**Calculated mean nearest-neighbour distance, net spin moment per atom and density, crystals of four elements**

This table holds mean nearest-neighbour distance, net spin moment per atom and density of 10 crystals of four elements. None of it is measured. I calculated everything with PBEsol in VASP.

| crystal | structure | mean nearest-neighbour distance (Å) | net moment per atom (μB) | density (g/cm³) |
|---|---|---|---|---|
| MnFePd9Pt | P3m1 | 2.6907 | 0.82 | 12.2 |
| FeNi2Ir3Si3 | P3m1 | 2.3172 | 0.22 | 11.4 |
| Fe8Co4Ni3Pd | Pmm2 | 2.4566 | 1.77 | 9.0 |
| Y2MnNiPb2 | P-4m2 | 2.8353 | 0.72 | 8.8 |
| Mn2FeSe2S | P3m1 | 2.4222 | 1.63 | 6.3 |
| BaSrCrO3 | Imm2 | 2.1732 | 0.49 | 5.7 |
| ZnCr4CuO8 | I-4m2 | 1.9534 | 0.00 | 5.5 |
| Li2Nb3MnO8 | R3m | 2.0005 | 0.15 | 5.0 |
| Ca2MnNiO6 | P4/mmm | 1.9844 | 0.25 | 4.7 |
| MgZnFe2F10 | C2 | 1.9205 | 0.71 | 3.7 |

- The density is highest for MnFePd9Pt, with 12.2 g/cm³, and lowest for MgZnFe2F10, with 3.7 g/cm³.
- Where the mean nearest-neighbour distance is larger, the density is mostly higher as well.
- One exception: Y2MnNiPb2 has a larger mean nearest-neighbour distance than FeNi2Ir3Si3, 2.8353 Å against 2.3172 Å, but its density is lower, 8.8 g/cm³ against 11.4 g/cm³.
- 4 crystals contain oxygen. Their density averages 5.2 g/cm³, against 8.6 g/cm³ for the remaining ones.